For 10 crystals that contain tantalum, we calculated density and volume per atom with PBEsol+D3(BJ)+ATM in GPAW 26.7.0. The results are in the table. The mean atomic mass was not computed. It is taken from each formula.

```
crystal	structure	mean atomic mass (u)	density (g/cm³)	volume per atom (Å³)
Ti3Ta	Fm-3m	81.1	8.38	16.07
TaSeS	P3m1	97.3	8.70	18.57
Ta3Ru	Fm-3m	161.0	16.75	15.96
TaW	Cmmm	182.4	18.73	16.17
TaN	WC type	97.5	15.46	10.47
TaN	rock salt	97.5	15.71	10.30
BaTaO3	cubic perovskite	73.3	9.11	13.36
TaRu	P4/mmm	141.0	15.47	15.14
TaRu	CsCl type	141.0	15.40	15.20
Ta2N	CdI2 type	125.3	16.05	12.96
```

In density, Ti3Ta sits at the bottom with 8.38 g/cm³. TaW sits at the top with 18.73 g/cm³. The density and the mean atomic mass mostly go together: a higher density usually means a higher mean atomic mass. TaN (rock salt) and TaRu (CsCl type) break the trend. With 15.71 g/cm³, the density of TaN (rock salt) is higher than the 15.40 g/cm³ of TaRu (CsCl type). The mean atomic mass of TaN (rock salt) is lower, though: 97.5 u against 141.0 u. Divide the mean atomic mass in u by the volume per atom in Å³. Multiplying by 1.6605 gives the density in g/cm³.